**Band gap, mean nearest-neighbour distance, effective electron mass and effective hole mass across crystals of four elements**

The table below lists the band gap, mean nearest-neighbour distance, effective electron mass and effective hole mass of 11 crystals of four elements, all calculated with PBE+D3(BJ) in CP2K.

```
crystal	structure	band gap (eV)	mean nearest-neighbour distance (Å)	electron mass (mₑ)	hole mass (mₑ)
AlGa2InAs4	P-4m2	0.337	2.49	0.03	0.1
CdCu2SiSe4	I-4	0.377	2.39	0.06	0.2
Cd3TeSeS	Cm	0.508	2.63	0.07	0.2
K4ZnCd3O6	P1	0.813	2.25	0.21	0.7
KNa2SbCl6	P4/m	1.044	2.77	0.24	0.5
Li2GePbS4	I-4	1.078	2.37	0.91	0.9
K4Zn3CdO6	P1	1.188	2.17	0.24	0.7
MgCdSn2O6	R3	1.471	2.09	0.20	2.2
LiBiH4O4	P2/m	1.550	1.23	0.70	1.1
Ga2InB2N5	I-4m2	1.563	1.79	0.26	0.5
CsRbMg2Cl6	P-6m2	5.020	2.73	0.38	1.8
```

Crystals with a larger effective hole mass mostly have a larger band gap as well, though not in every case. Compare Li2GePbS4 and Ga2InB2N5: Li2GePbS4 has an effective hole mass of 0.9 mₑ and Ga2InB2N5 one of 0.5 mₑ, so Li2GePbS4 has the larger effective hole mass. Its band gap is smaller, though: 1.078 eV for Li2GePbS4, 1.563 eV for Ga2InB2N5. Of all the crystals here, AlGa2InAs4 has the smallest band gap, 0.337 eV, and CsRbMg2Cl6 the largest, 5.020 eV.